## Lattice parameter c and density of states near the Fermi level for a set of crystals of space group R-3m that contain ruthenium

For this exercise we took 6 crystals of space group R-3m that contain ruthenium and calculated their lattice parameter c and density of states near the Fermi level with optB88-vdW, using SIESTA. The results are in the table.

| crystal | c (Å) | DOS within 0.2 eV of the Fermi level (states/eV per atom) |
|---|---|---|
| RuMoN2 | 13.5524 | 0.8 |
| IrRu | 13.3426 | 1.0 |
| RhRu | 13.3039 | 1.1 |
| V2Ir3Ru3 | 13.2540 | 0.8 |
| NiRu | 12.6185 | 1.4 |
| CoRu | 12.5372 | 1.5 |

The lattice parameter c and the density of states near the Fermi level tended to move in opposite directions. Crystals whose lattice parameter c was larger mostly had a density of states near the Fermi level that was lower. The trend breaks for IrRu and V2Ir3Ru3. Although the lattice parameter c of IrRu is larger (13.3426 Å, compared with 13.2540 Å for V2Ir3Ru3), the density of states near the Fermi level of IrRu is higher (1.0 states/eV per atom, compared with 0.8 states/eV per atom). For the series CoRu 12.5372 Å, RhRu 13.3039 Å, IrRu 13.3426 Å, we replaced one element by the next one down its group. The lattice parameter c went up at every step.